**Calculated density, band gap and volume per atom of crystals of space group C2/m that contain lead**

For 10 crystals of space group C2/m that contain lead, the density, band gap and volume per atom were calculated with PBEsol, using VASP 6.6.1. The results are gathered in the table below.

| crystal | density (g/cm³) | band gap (eV) | volume per atom (Å³) |
|---|---|---|---|
| KTlPb2I6 | 5.853 | 2.1 | 40.27 |
| CdSn2PbS4 | 6.088 | 0.3 | 23.36 |
| HfAg2PbS4 | 6.878 | 0.4 | 22.02 |
| MoPb2O5 | 7.118 | 2.6 | 17.21 |
| Pb10SeS9 | 7.803 | 0.2 | 25.96 |
| Pb6SeS5 | 7.842 | 0.2 | 26.16 |
| SnPb5Se6 | 8.045 | 0.0 | 28.01 |
| CdPb3Te4 | 8.132 | 0.3 | 31.76 |
| TaFeSi2Pb2 | 10.658 | 0.0 | 18.37 |
| HgMo4Pb | 12.664 | 0.0 | 17.30 |

There is a tendency in the table for the band gap to be smaller where the density is higher. The tendency is not without exceptions. Compare MoPb2O5 with CdSn2PbS4: the density of MoPb2O5, 7.118 g/cm³, is higher than the 6.088 g/cm³ of CdSn2PbS4, and yet the band gap of MoPb2O5, 2.6 eV, is larger than that of CdSn2PbS4, 0.3 eV. A further exception is CdPb3Te4 compared with Pb10SeS9: its density is higher (8.132 g/cm³ against 7.803 g/cm³), yet its band gap is larger (0.3 eV against 0.2 eV).

It is worth remembering that PBEsol usually gives band gaps smaller than those found by measurement.